### Table of transverse speed of sound and density of states near the Fermi level for crystals that contain copper

For 8 crystals that contain copper the calculated transverse speed of sound and density of states near the Fermi level are given below. The calculations used LDA and were run in GPAW.

| crystal | structure | transverse speed of sound (km/s) | DOS within 0.2 eV of the Fermi level (states/eV per atom) |
|---|---|---|---|
| NbAlCu2 | Heusler | 2.404 | 0.71 |
| NiCu2Ag | P4/mmm | 2.382 | 0.49 |
| TiInCu2 | Heusler | 2.562 | 0.46 |
| AlNiCu | Imm2 | 2.779 | 0.45 |
| Cu3AsSe4 | P-43m | 1.878 | 0.37 |
| ScGaCu2 | Heusler | 2.573 | 0.33 |
| NiCu2Hg | P4/mmm | 2.208 | 0.29 |
| Al2NiCu | P4/mmm | 3.443 | 0.22 |

- In this table I see no clear relation between transverse speed of sound and density of states near the Fermi level.
- With transverse speeds of sound of 2.404 km/s and 2.382 km/s, NbAlCu2 and NiCu2Ag are close in transverse speed of sound, yet the density of states near the Fermi level is 0.71 states/eV per atom for NbAlCu2 and 0.49 states/eV per atom for NiCu2Ag.
- The 3 crystals that contain aluminium have a mean transverse speed of sound of 2.875 km/s, the others one of 2.321 km/s.
- The highest transverse speed of sound in the table belongs to Al2NiCu (3.443 km/s), the lowest to Cu3AsSe4 (1.878 km/s).